Silicon interstitials in crystals that contain nitrogen: maximum shift of a host atom and gap between filled and empty levels

This table lists maximum shift of a host atom and gap between filled and empty levels for 7 silicon interstitials in crystals that contain nitrogen, all calculated with PBE in VASP.

| crystal | crystal structure | defect | max. shift of a host atom (Å) | gap between filled and empty levels (eV) |
|---|---|---|---|---|
| Si3N4 | P6_3/m | Si interstitial, cell of 29 atoms | 0.275 | 0.991 |
| Si2GeN4 | I-42d | Si interstitial, cell of 29 atoms | 0.581 | 0.619 |
| Si3Ge3N8 | R3 | Si interstitial, cell of 29 atoms | 0.664 | 1.663 |
| Si5GeN8 | Pm | Si interstitial, cell of 29 atoms | 1.094 | 1.621 |
| SiGe5N8 | I-4 | Si interstitial, cell of 29 atoms | 1.138 | 1.058 |
| ZnSiN2 | P3m1 | Si interstitial, cell of 37 atoms | 1.349 | 0.549 |
| SiGeN2O | Cm | Si interstitial, cell of 31 atoms | 1.889 | 1.308 |

As far as this table goes, maximum shift of a host atom and gap between filled and empty levels look unrelated. Of all the crystals listed, the Si interstitial in Si3Ge3N8 comes out with the largest gap between filled and empty levels, 1.663 eV, while the Si interstitial in ZnSiN2 has the smallest, 0.549 eV.